**Data: density of states near the Fermi level and maximum atomic spin moment of films with (001) faces**

The table lists density of states near the Fermi level and maximum atomic spin moment for 6 films with (001) faces, calculated with rSCAN in GPAW. Before these calculations, all structures had been relaxed with PBEsol.

<table>
<tr><th>crystal</th><th>crystal structure</th><th>film</th><th>DOS within 0.2 eV of the Fermi level (states/eV per atom)</th><th>max. spin moment of an atom (μB)</th></tr>
<tr><td>Ni(001)</td><td>fcc</td><td>10.4 Å</td><td>1.2</td><td>0.88</td></tr>
<tr><td>MnCo3(001)</td><td>–</td><td>8 Å, Mn at the surface</td><td>1.0</td><td>3.48</td></tr>
<tr><td>Co3Cu(001)</td><td>–</td><td>8 Å, Cu at the surface</td><td>0.9</td><td>1.95</td></tr>
<tr><td>FeCo3(001)</td><td>–</td><td>8 Å, Fe at the surface</td><td>0.8</td><td>2.96</td></tr>
<tr><td>MnGe(001)</td><td>P2_13</td><td>7.0 Å</td><td>0.6</td><td>3.35</td></tr>
<tr><td>Co3Se4(001)</td><td>C2/m</td><td>10.6 Å</td><td>0.6</td><td>1.35</td></tr>
</table>

In this table, density of states near the Fermi level does not follow maximum atomic spin moment in any clear way.